**Crystals that contain gallium: band gap, density and mean nearest-neighbour distance**

The table below lists the band gap, density and mean nearest-neighbour distance of 8 crystals that contain gallium, all calculated with r2SCAN in VASP.

```
crystal              band gap (eV)  density (g/cm³)  mean nearest-neighbour distance (Å)
AlGaCu2O4 (Imm2)             1.804              5.7                               1.8804
Ga7InAs7P (Cm)               0.721              5.2                               2.4399
Al5GaIn2As8 (Imm2)           1.141              4.4                               2.4750
Ga2InAs3 (Pm)                0.408              5.4                               2.4826
AlGa7Sb4As4 (Pm)             0.000              5.2                               2.5198
GaIn2BSb4 (Pm)               0.000              5.7                               2.5335
GaIn2Sb2As (Pmn2_1)          0.000              5.6                               2.6223
GaInBi2 (P-4m2)              0.000              7.1                               2.8101
```

The largest mean nearest-neighbour distance belongs to GaInBi2 (2.8101 Å) and the smallest to AlGaCu2O4 (1.8804 Å). Where the mean nearest-neighbour distance is larger, the band gap tends to be smaller. With a mean nearest-neighbour distance of 2.4750 Å, Al5GaIn2As8 outranks Ga7InAs7P at 2.4399 Å. Its band gap, however, comes out larger: 1.141 eV for Al5GaIn2As8 against 0.721 eV for Ga7InAs7P. Compare Al5GaIn2As8 and Ga2InAs3: almost equal in mean nearest-neighbour distance (2.4750 Å and 2.4826 Å), they part ways in band gap (1.141 eV and 0.408 eV).